**The elastic constant C33, elastic constant C11 and volume per atom of crystals that contain sodium**

For 12 crystals that contain sodium, we calculated the elastic constant C33, elastic constant C11 and volume per atom with SevenNet-0+D3(BJ), using SevenNet 0.13.0, and gathered the results in the table. Unlike the other properties, the mean atomic mass needs no calculation beyond simple arithmetic, since it comes straight from the formula.

| crystal | structure | mean atomic mass (u) | C33 (GPa) | C11 (GPa) | volume per atom (Å³) |
|---|---|---|---|---|---|
| NaBiAsBr | R3m | 97 | 41 | 48.16 | 27.86 |
| KNa4AuSb2 | R-3m | 71 | 26 | 42.18 | 27.55 |
| NaHf2BiO6 | P4/mmm | 68 | 335 | 308.21 | 13.61 |
| NaTaS3 | R3c | 60 | 61 | 68.21 | 21.12 |
| NaTaO2 | P6_3/mmc | 59 | 264 | 294.53 | 10.81 |
| NaSn2BiO6 | P4/mmm | 57 | 311 | 282.11 | 13.31 |
| NaLiBi2O6 | R32 | 54 | 124 | 177.80 | 12.98 |
| Na4SrTe2F2 | P4/mmm | 53 | 12 | 35.72 | 31.08 |
| CsNaF2 | R-3m | 48 | 54 | 47.60 | 19.28 |
| NaSbS3 | R3c | 48 | 44 | 67.53 | 22.63 |
| NaNbS3 | R3c | 42 | 63 | 67.97 | 21.63 |
| NaVS3 | R3c | 34 | 61 | 79.61 | 19.55 |

There is a clear tendency here for a higher elastic constant C11 to come with a higher elastic constant C33. Not every crystal fits. NaVS3 has an elastic constant C11 of 79.61 GPa and NaNbS3 one of 67.97 GPa, so the elastic constant C11 of NaVS3 is higher. Yet the elastic constant C33 of NaVS3 is lower: 61 GPa against 63 GPa. Swap one element for the next one down its group and the elastic constant C33 changes, but not always in the same direction: NaVS3 61 GPa, NaNbS3 63 GPa, NaTaS3 61 GPa. The 4 crystals that contain oxygen have a mean elastic constant C33 of 258 GPa, compared with 45 GPa for the rest.